## Table of minimum direct gaps for crystals that contain magnesium

Calculations with PBE in GPAW yield the minimum direct gaps for 8 crystals that contain magnesium. These values make up the table. Before these calculations, the structures were relaxed with r2SCAN. No calculation enters the mean atomic mass. It is derived from the formula of each crystal.

```
crystal             minimum direct gap (eV)  mean atomic mass (u)
MgHgSe2 (P6_3mc)                      0.269                    96
MgGeN2 (R3m)                          0.291                    31
MgCd2Te3 (Cmc2_1)                     1.211                   105
Mg3HgS4 (P3m1)                        1.393                    50
MgSe (zinc blende)                    2.553                    52
Mg4TiSnO8 (F-43m)                     3.093                    28
Mg5ZnO6 (P31m)                        3.094                    24
MgZnSi2O6 (C2/c)                      4.327                    24
```

The minimum direct gap is largest for MgZnSi2O6 (4.327 eV). It is smallest for MgHgSe2 (0.269 eV). The mean atomic mass and the minimum direct gap broadly run in opposite directions. The tendency does not hold for MgSe and MgGeN2. Although the mean atomic mass is higher for MgSe, at 52 u compared with 31 u, its minimum direct gap of 2.553 eV is larger than the 0.291 eV of MgGeN2.